### The change in volume per atom and substitution energy of silicon-doped crystals, as calculated

Below are the change in volume per atom and substitution energy of 8 silicon-doped crystals, all calculated with SevenNet-0 in SevenNet 0.13.0.

| crystal | crystal structure | defect | change in volume (%) | substitution energy (eV) |
|---|---|---|---|---|
| InP | I-4m2 | Si-doped, −1.5% biaxial strain in the (001) plane, cell of 32 atoms | 0.54 | 1.17 |
| Al | fcc | Si-doped, cell of 36 atoms | -0.29 | 0.29 |
| Ti2AlGa | Pmmm | Si-doped, cell of 32 atoms | -0.81 | -0.49 |
| Al3Pt2 | P-3m1 | Si-doped, cell of 30 atoms | -0.14 | 0.87 |
| GaInHgTe4 | I-4 | Si-doped, cell of 35 atoms | -1.84 | 0.91 |
| ScZnAlO4 | R3m | Si-doped, cell of 28 atoms | 0.03 | 2.47 |
| Ge | diamond | Si-doped, cell of 54 atoms | -0.41 | -0.07 |
| Sc2Al3GaN6 | Amm2 | Si-doped, cell of 24 atoms | 13.92 | 5.36 |

- Si-doped Sc2Al3GaN6 has the largest change in volume per atom in the table, at 13.92 %, and Si-doped GaInHgTe4 the smallest, at -1.84 %.
- Where the substitution energy is higher, the change in volume per atom tends to be larger too.
- Si-doped GaInHgTe4 and Si-doped Al go the other way. The substitution energy is 0.91 eV for Si-doped GaInHgTe4 and 0.29 eV for Si-doped Al, so higher for Si-doped GaInHgTe4, but the change in volume per atom of Si-doped GaInHgTe4 is smaller, -1.84 % against -0.29 %.